The values of minimum optical phonon frequency and Young's modulus in the table come from PET-MAD-S 1.6 calculations in UPET on 17 crystals of space group Pm.

```
crystal	min. optical phonon at Γ (cm⁻¹)	Young's modulus (GPa)
ZrTiSiGe	120.7	199.49
Al6Sb3As2P	49.9	83.89
Si6Ge3Sn7	25.6	75.49
In2CuAg5	69.8	73.55
ZrTiH2	106.9	118.67
Hf2Te3Se	57.5	34.66
Zr4GeAs7	83.8	157.09
MgZn2CdS4	58.0	65.89
TaW2Mo3	104.4	256.89
Al5Ga2InAs6N2	49.0	121.09
Ti3VSi4	170.0	247.70
Cu3Ag3Sn2	46.5	67.15
Bi2Sb2Te5Se	34.8	33.14
Ga8Sb2As3P3	48.9	101.73
Ga3InSb4	40.1	68.78
ZrSn2N4	33.7	70.13
Ti3MoSi4	165.2	247.30
```

A higher Young's modulus tends to go with a higher minimum optical phonon frequency in this set. One exception involves Si6Ge3Sn7 and Hf2Te3Se. The Young's modulus of Si6Ge3Sn7 is higher (75.49 GPa against 34.66 GPa), but its minimum optical phonon frequency is lower (25.6 cm⁻¹ against 57.5 cm⁻¹).